Calculated change in volume per atom and maximum gap near the Fermi level are given here for 13 point defects in crystals that contain phosphorus. The method is PBEsol, and the program is VASP.

| crystal | crystal structure | defect | change in volume (%) | max. gap near the Fermi level (eV) |
|---|---|---|---|---|
| B3PN2 | Cm | O-doped, cell of 36 atoms | 1.2 | 0.365 |
| CrPO4 | Cmcm | 16.7% Sn | 2.7 | 0.402 |
| Ga2AsP | P3m1 | 11.1% S | 0.7 | 0.539 |
| Ga6AsP5 | Pm | 8.33% Ge | 0.6 | 0.543 |
| Al6As5P | P3m1 | Pb-doped, cell of 36 atoms | 2.2 | 0.739 |
| BaMg2P2 | P-3m1 | Cu-doped, cell of 30 atoms | −1.6 | 0.884 |
| Al2InAsP2 | Imm2 | Sn-doped, cell of 30 atoms | 0.2 | 0.994 |
| BP | zinc blende | S-doped, cell of 54 atoms | −0.1 | 1.048 |
| Ga2InP3 | Imm2 | 6.67% Si, −1% biaxial strain in the (001) plane | 0.6 | 1.081 |
| Al2AsP | R3m | Zn-doped, −1.2% biaxial strain in the (0001) plane, cell of 28 atoms | 0.3 | 1.171 |
| AlInP2 | P3m1 | C-doped, cell of 36 atoms | −2.6 | 1.331 |
| GaAlP2 | P3m1 | S-doped, cell of 36 atoms | 0.2 | 1.368 |
| Al2GaP3 | P3m1 | 11.1% Ge | −0.1 | 1.433 |

At 1.433 eV, Al2GaP3 with 11.1% Ge has the largest maximum gap near the Fermi level in the table. At the other end stands O-doped B3PN2, with 0.365 eV. A larger maximum gap near the Fermi level mostly goes with a smaller change in volume per atom. This is a tendency, not a strict rule.

One exception is Zn-doped Al2AsP. Its maximum gap near the Fermi level of 1.171 eV exceeds the 0.884 eV of Cu-doped BaMg2P2. Its change in volume per atom, 0.3 %, is nevertheless larger than the −1.6 % of Cu-doped BaMg2P2. In the table, 6 crystals contain aluminium. Their mean maximum gap near the Fermi level is 1.173 eV, against 0.695 eV for the rest.